### Density and lattice parameter a in a set of crystals of space group Fm-3m that contain nitrogen

This table holds calculated density and lattice parameter a for 12 crystals of space group Fm-3m that contain nitrogen. The method was r2SCAN, run in VASP. Mean atomic mass comes from the chemical formula alone. No calculation was needed for it.

```
crystal    density (g/cm³)  mean atomic mass (u)    a (Å)
Ba6BiAsN2              5.7                113.59  10.9607
Ba6AsPN2               5.1                 95.79  10.7897
Sr6BiSbN2              5.2                 88.45  10.4244
Sr6BiAsN2              5.0                 83.76  10.3302
Sr6BiPN2               4.8                 79.37  10.2959
Ca6PbBiN2              4.8                 68.47   9.8015
Ca6BiSbN2              4.3                 59.92   9.7524
Ca6Sb2AsN              3.5                 57.29  10.3023
Ca6SiBiN2              3.7                 50.55   9.6845
Ca6AuSiN2              3.7                 49.35   9.6160
Ca6SbAsN2              3.5                 46.52   9.6159
Ca6SiGeN2              2.8                 36.92   9.5958
```

On the whole, a crystal with a higher mean atomic mass also has a larger lattice parameter a. This is a tendency, not a law. Ca6PbBiN2 and Ca6Sb2AsN break the pattern. With 68.47 u against 57.29 u, Ca6PbBiN2 has the higher mean atomic mass. Its lattice parameter a of 9.8015 Å is smaller than the 10.3023 Å of Ca6Sb2AsN. Look at this series, where one element moves down a group: Sr6BiPN2 10.2959 Å, Sr6BiAsN2 10.3302 Å, Sr6BiSbN2 10.4244 Å. The lattice parameter a rises at every step. 7 crystals in the table contain calcium. Their mean lattice parameter a is 9.7669 Å. The rest average 10.5602 Å.